# Computed volume per atom, density of states near the Fermi level and density of crystals that contain silicon

I ran PBE calculations in VASP for 11 crystals that contain silicon, and the table collects the resulting volume per atom, density of states near the Fermi level and density. The average atomic mass is just a consequence of the composition, so it is not an output of the calculations.

| crystal | structure | volume per atom (Å³) | mean atomic mass (u) | DOS within 0.2 eV of the Fermi level (states/eV per atom) | density (g/cm³) |
|---|---|---|---|---|---|
| Co3PdSi4 | R3 | 11.721 | 49.44 | 0.4 | 7.0 |
| Co2SiGe | Pmma | 12.198 | 54.65 | 1.2 | 7.4 |
| MoSi | CsCl type | 14.139 | 62.02 | 1.2 | 7.3 |
| TiCoNiSi6 | I4mm | 14.267 | 37.11 | 0.4 | 4.3 |
| AlSi3 | P-6m2 | 14.921 | 27.81 | 0.4 | 3.1 |
| HfNiSi2 | Pmma | 15.169 | 73.34 | 0.4 | 8.0 |
| TaNiSi | half-Heusler | 15.173 | 89.24 | 0.7 | 9.8 |
| Ta3Si4Ge2 | C2 | 15.235 | 88.94 | 0.4 | 9.7 |
| ZrHfCu2Si4 | P4mm | 15.468 | 63.64 | 0.4 | 6.8 |
| LuTiSi | P4/nmm | 19.555 | 83.64 | 0.9 | 7.1 |
| LaAlAu3Si | P2/m | 19.877 | 130.81 | 0.4 | 10.9 |

The largest volume per atom in the table belongs to LaAlAu3Si (19.877 Å³), and the smallest to Co3PdSi4 (11.721 Å³). Crystals with a larger volume per atom tend to have a higher mean atomic mass as well, though this is a tendency rather than a strict rule.

AlSi3 goes against this. Its volume per atom is larger than that of Co2SiGe (14.921 Å³ against 12.198 Å³), yet its mean atomic mass is lower (27.81 u against 54.65 u). TaNiSi and ZrHfCu2Si4 break the pattern as well. Although ZrHfCu2Si4 has the larger volume per atom (15.468 Å³, compared with 15.173 Å³ for TaNiSi), its mean atomic mass of 63.64 u is lower than the 89.24 u of TaNiSi. With volumes per atom of 19.555 Å³ and 19.877 Å³, LuTiSi and LaAlAu3Si are very close in volume per atom. Their mean atomic masses, 83.64 u and 130.81 u, are not.